Computed maximum zone-centre phonon frequency without LO shift, shear modulus, minimum direct gap and bulk modulus for crystals that contain sulfur

Each row of the table is one of 12 crystals that contain sulfur, and the columns give the maximum zone-centre phonon frequency without LO shift, shear modulus, minimum direct gap and bulk modulus. These values were obtained by calculation with PBE in VASP 6.6.1.

\begin{tabular}{lrrrr}
\hline
crystal & max. phonon at Γ, no LO shift (cm⁻¹) & shear modulus (GPa) & minimum direct gap (eV) & bulk modulus (GPa) \\
\hline
Mg4Se3S (Pm-3m) & 228.3 & 43.87 & 1.9 & 64 \\
ZnS2 (Pa-3) & 480.4 & 33.61 & 1.8 & 70 \\
Zn5TeS4 (I-4m2) & 307.7 & 29.85 & 1.1 & 64 \\
Zn3CdS4 (P3m1) & 326.8 & 26.87 & 1.5 & 64 \\
MgPb2SeS2 (Immm) & 206.6 & 21.37 & 1.4 & 54 \\
Zn2Cd2SeS3 (Pm) & 298.1 & 21.21 & 0.9 & 56 \\
Zn2Hg2SeS3 (P3m1) & 309.9 & 20.44 & 0.2 & 56 \\
CuSbSO (R3m) & 303.8 & 20.43 & 1.4 & 71 \\
Cd4HgS5 (R3m) & 279.9 & 16.95 & 0.5 & 53 \\
CsLiS (P6\_3/mmc) & 321.1 & 15.96 & 2.3 & 24 \\
Mg2ZnTe2S (P3m1) & 355.4 & 13.27 & 0.6 & 39 \\
Cs4SnS4 (P-43m) & 306.3 & 4.97 & 2.2 & 11 \\
\hline
\end{tabular}

For shear modulus and minimum direct gap, this table shows no clear relation. Compare Zn2Hg2SeS3 and CuSbSO. Their shear modulus is almost identical (20.44 GPa and 20.43 GPa), while their minimum direct gap differs clearly (0.2 eV and 1.4 eV). The largest minimum direct gap belongs to CsLiS (2.3 eV), the smallest to Zn2Hg2SeS3 (0.2 eV). Averaged over the 6 crystals that contain zinc, the minimum direct gap is 1.0 eV, compared with 1.6 eV for the remaining crystals.